# Crystals that contain titanium: net spin moments per atom

The table below lists the net spin moments per atom of 14 crystals that contain titanium, calculated with BLYP in SIESTA 5.4.2. The structures used here are those obtained from a relaxation with r2SCAN. The mean atomic mass listed in the table is not a calculated result. It follows directly from the chemical formula.

<table>
<tr><th>crystal</th><th>structure</th><th>net moment per atom (μB)</th><th>mean atomic mass (u)</th></tr>
<tr><td>Ti2CoNiO6</td><td>R3</td><td>0.500</td><td>30.9</td></tr>
<tr><td>TiCrAgS4</td><td>Imma</td><td>0.424</td><td>48.0</td></tr>
<tr><td>TiMnO3</td><td>R3c</td><td>0.000</td><td>30.2</td></tr>
<tr><td>Ti2TaRuO8</td><td>Pmmm</td><td>0.090</td><td>42.1</td></tr>
<tr><td>TiCrCuS4</td><td>Imma</td><td>0.416</td><td>41.7</td></tr>
<tr><td>Ti2CoW</td><td>P4/mmm</td><td>0.005</td><td>84.6</td></tr>
<tr><td>Ti2TaVO8</td><td>Pmmm</td><td>0.150</td><td>38.0</td></tr>
<tr><td>YSc2TiO6</td><td>R32</td><td>0.100</td><td>32.3</td></tr>
<tr><td>TiNiO3</td><td>R-3</td><td>0.400</td><td>30.9</td></tr>
<tr><td>Ti2Cr2CuAgS8</td><td>Imm2</td><td>0.422</td><td>44.8</td></tr>
<tr><td>Ti2TaNbO8</td><td>Pmmm</td><td>0.088</td><td>41.5</td></tr>
<tr><td>HfTi2VO8</td><td>Pm</td><td>0.083</td><td>37.8</td></tr>
<tr><td>TiNbO4</td><td>I-4m2</td><td>0.102</td><td>34.1</td></tr>
<tr><td>Ti2FeRuO6</td><td>Cm</td><td>0.408</td><td>34.9</td></tr>
</table>

The net spin moment per atom ranges from 0.000 μB for TiMnO3 to 0.500 μB for Ti2CoNiO6. The net spin moment per atom and the mean atomic mass do not appear to be related in any clear way here. The 3 crystals that contain sulfur have a mean net spin moment per atom of 0.421 μB, the remaining ones a mean of 0.175 μB.